Screening of point defects in crystals that contain aluminium by outward shift of the neighbours, defect formation energy and maximum shift of a host atom

Using VASP with rev-vdW-DF2, we computed the outward shift of the neighbours, defect formation energy and maximum shift of a host atom for a set of 15 point defects in crystals that contain aluminium, listed in the table that follows.

| crystal | crystal structure | defect | mean outward shift of neighbours (Å) | defect formation energy (eV) | max. shift of a host atom (Å) |
|---|---|---|---|---|---|
| AlB2N3 | Cm | B vacancy, cell of 35 atoms | 0.218 | 8.5 | 0.43 |
| Al2PN | R3m | P vacancy, cell of 51 atoms | -0.220 | 1.3 | 0.37 |
| Al2SeS | P-6m2 | S vacancy, cell of 31 atoms | -0.148 | 3.9 | 0.15 |
| AlSe | C2/m | Al vacancy, cell of 35 atoms | -0.419 | 1.4 | 0.99 |
| AlB3N4 | Pm | Al vacancy, cell of 31 atoms | -0.017 | 4.9 | 0.49 |
| ScAlCl6 | R3 | Al-on-Sc antisite, cell of 32 atoms | -0.141 | 2.4 | 0.16 |
| Al2GaBN4 | Pm | N vacancy (next to 4 Al), cell of 31 atoms | -0.010 | 5.5 | 0.10 |
| AlHO2 | Cmc2_1 | Al vacancy, cell of 31 atoms | 0.150 | 12.7 | 0.19 |
| AlBN2 | Cm | B-on-Al antisite, cell of 32 atoms | -0.208 | 1.2 | 0.23 |
| Al2CdSnO6 | P-3m1 | O vacancy (next to 3 Al), cell of 29 atoms | -0.044 | 6.4 | 0.44 |
| Al2Te3 | R3 | Te vacancy (site 1 of 4), cell of 29 atoms | -0.391 | 0.7 | 0.55 |
| AlBiSb2Te5 | P3m1 | Te vacancy (site 3 of 5), cell of 35 atoms | -0.366 | 1.4 | 0.37 |
| Al4Se3S | Cm | Al-on-S antisite, cell of 32 atoms | 0.391 | 4.6 | 0.59 |
| AlCoBi2O6 | Pmm2 | O vacancy (next to 2 Al), cell of 29 atoms | 0.236 | 2.8 | 0.98 |
| AlPSe4 | I222 | Al vacancy, cell of 35 atoms | -0.605 | 3.5 | 2.02 |

As a rule, though not without exceptions, a crystal with a higher defect formation energy in this table also has a larger outward shift of the neighbours. Not every crystal fits, though. The O vacancy in Al2CdSnO6 has a defect formation energy of 6.4 eV against 2.8 eV for the O vacancy in AlCoBi2O6, but its outward shift of the neighbours, at -0.044 Å, is smaller than the 0.236 Å of the O vacancy in AlCoBi2O6. We consider neutral defects only, with energies given for atoms exchanged with the pure elements.